The table lists Poisson's ratio, bulk modulus and Young's modulus for 16 crystals with the cubic Laves structure, calculated with r2SCAN in GPAW.

```
crystal  Poisson's ratio  bulk modulus (GPa)  Young's modulus (GPa)
HfCd2               0.28              102.97                    133
NaPt2               0.27              131.43                    180
SrPt2               0.32              127.92                    141
Au2Bi               0.41              111.11                     61
ZrZn2               0.27              113.15                    156
SrPd2               0.33               90.92                     92
YAl2                0.19               85.74                    159
HfZn2               0.26              121.34                    173
LaAl2               0.22               70.84                    120
LuAl2               0.19               91.81                    171
BaPt2               0.34              112.66                    109
HfAl2               0.18              128.77                    249
YPt2                0.31              172.75                    200
LaPt2               0.32              152.79                    162
BaRh2               0.36              103.68                     86
CaPd2               0.33              104.84                    107
```

Au2Bi has the highest Poisson's ratio (0.41), HfAl2 the lowest (0.18). Where the Young's modulus is higher, the Poisson's ratio is lower in most cases. Not every pair follows this. For YPt2 the Young's modulus is 200 GPa, for YAl2 it is 159 GPa, yet the Poisson's ratio of YPt2, at 0.31, is higher than the 0.19 of YAl2. With almost equal Young's modulus, 159 GPa for YAl2 and 162 GPa for LaPt2, the two still differ clearly in Poisson's ratio, at 0.19 and 0.32.